# A table of elastic constant C12, volume per atom and elastic constant C11 for crystals of space group R3 that contain oxygen

The elastic constant C12, volume per atom and elastic constant C11 shown below were not measured but calculated, with SevenNet-0 in SevenNet 0.13.0, for 11 crystals of space group R3 that contain oxygen.

```
crystal     C12 (GPa)  volume per atom (Å³)  C11 (GPa)
AlInGeSnO6     118.78                 11.98     230.77
NaH6SeO6F       18.64                  9.07      56.80
LuSc2AlO6      146.91                 11.52     308.61
MgZnGe2O6      140.44                 10.22     316.73
Li2NbAsO6       92.25                 10.90     192.98
TiFe2BiO6      106.54                 12.05     198.52
Ti2FeNiO6      122.79                 10.65     214.29
KLiTa2O6        77.01                 12.77     100.00
Ni3SeO6        131.82                 10.13     264.47
MgZnSn2O6      124.86                 11.83     254.84
GaCuSn2O6      141.21                 11.82     262.57
```

Of all the crystals listed, KLiTa2O6 has the largest volume per atom (12.77 Å³) and NaH6SeO6F the smallest (9.07 Å³). Knowing the volume per atom of a crystal in this table does not tell us much about its elastic constant C11, since the two show no clear relation here.